# Net spin moment per atom and formation energy in a set of crystals that contain rhodium

This table holds calculated net spin moment per atom and formation energy for 11 crystals that contain rhodium. The method was PBE+U, run in VASP. The mean atomic mass is not a calculated result. It follows directly from the formula.

```
crystal             net moment per atom (μB)  formation energy (eV/atom)  mean atomic mass (u)
Sr6Mn2Rh3O15 (R32)                       0.0                       -2.34                    46
VRhO3 (R3c)                              0.4                       -1.84                    40
GdRh6Si4 (P-6m2)                         0.6                       -0.98                    81
Gd2Al9RhIr2 (Cmcm)                       0.0                       -0.84                    75
GdGaRh (Pnma)                            2.4                       -0.83                   110
EuRh2Si (P6_3/mmc)                       1.7                       -0.76                    96
Gd2Rh4IrB4 (Fmmm)                        1.3                       -0.71                    87
EuRh3Ge2 (Imma)                          1.2                       -0.71                   101
Eu2Rh3Sn5 (Cmc2_1)                       1.4                       -0.58                   121
EuRh2Sn4 (Cmcm)                          1.0                       -0.55                   119
GdAg12Rh (Fm-3c)                         0.5                        0.04                   111
```

GdAg12Rh has the highest formation energy in the table, at 0.04 eV/atom. Sr6Mn2Rh3O15 has the lowest formation energy, at -2.34 eV/atom. Here mean atomic mass and formation energy mostly rise together. A higher mean atomic mass usually comes with a higher formation energy. Compare GdGaRh and Gd2Rh4IrB4. GdGaRh has the higher mean atomic mass, 110 u against 87 u. But its formation energy, -0.83 eV/atom, is lower than the -0.71 eV/atom of Gd2Rh4IrB4. The same happens with Eu2Rh3Sn5 and GdAg12Rh. Of the two, Eu2Rh3Sn5 has the higher mean atomic mass: 121 u as against 111 u. But the formation energy of Eu2Rh3Sn5 is lower than that of GdAg12Rh, at -0.58 eV/atom as against 0.04 eV/atom.